The 20 point defects in crystals that contain sulfur below are listed with their change in volume per atom, substitution energy and distance to the site's neighbours, computed by PET-OMat-S+D3(BJ) in UPET.

| crystal | crystal structure | defect | change in volume (%) | substitution energy (eV) | mean distance to neighbours (Å) |
|---|---|---|---|---|---|
| GaS | P6_3/mmc | Bi-doped, cell of 32 atoms | 3.9 | 2.829 | 2.709 |
| ZnCd2S3 | P3m1 | Mn-doped, cell of 24 atoms | 0.5 | 0.252 | 2.424 |
| SnSeS | P3m1 | Bi-doped, −1.2% biaxial strain in the (0001) plane, cell of 27 atoms | 0.9 | 1.611 | 3.012 |
| CdS | rock salt | Gd-doped, cell of 32 atoms | 1.3 | −3.799 | 2.751 |
| As2S3 | C2/m | Se-doped, cell of 30 atoms | 0.0 | 1.325 | 2.545 |
| MgIn2S4 | I4_1/amd | Sn-doped, cell of 28 atoms | 0.4 | 0.835 | 2.652 |
| Hf3SeS5 | P3m1 | Sb-doped, cell of 36 atoms | 1.0 | 3.340 | 2.905 |
| MoS2 | P6_3/mmc | Cl-doped, +1.5% biaxial strain in the (0001) plane, cell of 24 atoms | 0.2 | 0.425 | 2.483 |
| WSeS | P-6m2 | Mo-doped, cell of 24 atoms | −0.1 | −0.191 | 2.418 |
| HgS | P3_221 | Cl-doped, cell of 24 atoms | 0.6 | −0.389 | 2.638 |
| MoSeS | P6_3mc | P-doped, +1.5% biaxial strain in the (0001) plane, cell of 24 atoms | −0.7 | 1.483 | 2.439 |
| ZrHfSeS3 | P3m1 | As-doped, cell of 24 atoms | 0.1 | 2.831 | 2.685 |
| In2SeS | P-6m2 | Sb-doped, cell of 32 atoms | 1.3 | 1.935 | 2.778 |
| W4Te3S5 | P3m1 | Mo-doped, cell of 36 atoms | 0.0 | −0.197 | 2.432 |
| ZnHgS2 | P3m1 | Ag-doped, cell of 36 atoms | −0.7 | 0.563 | 2.454 |
| SnS2 | P6_3mc | Te-doped, cell of 54 atoms | 0.4 | 1.565 | 2.660 |
| TiPb2S6 | P-3m1 | In-doped, cell of 36 atoms | −1.6 | −0.700 | 2.614 |
| Mo2SeS3 | P3m1 | N-doped, cell of 24 atoms | −1.3 | 1.984 | 2.020 |
| TiSnS4 | P-3m1 | As-doped, −1.2% biaxial strain in the (0001) plane, cell of 24 atoms | −1.4 | 2.154 | 2.592 |
| HfS3 | P2_1/m | Bi-doped, cell of 32 atoms | 2.2 | 4.337 | 2.907 |

Bi-doped SnSeS has the largest distance to the site's neighbours in the table, 3.012 Å. The smallest is that of N-doped Mo2SeS3, 2.020 Å. A larger change in volume per atom mostly goes with a larger distance to the site's neighbours in these crystals. Counter to this, Mn-doped ZnCd2S3 combines a larger change in volume per atom than In-doped TiPb2S6 (0.5 % against −1.6 %) with a smaller distance to the site's neighbours (2.424 Å against 2.614 Å). The defect energies given are for neutral defects, with atoms exchanged with the pure elements.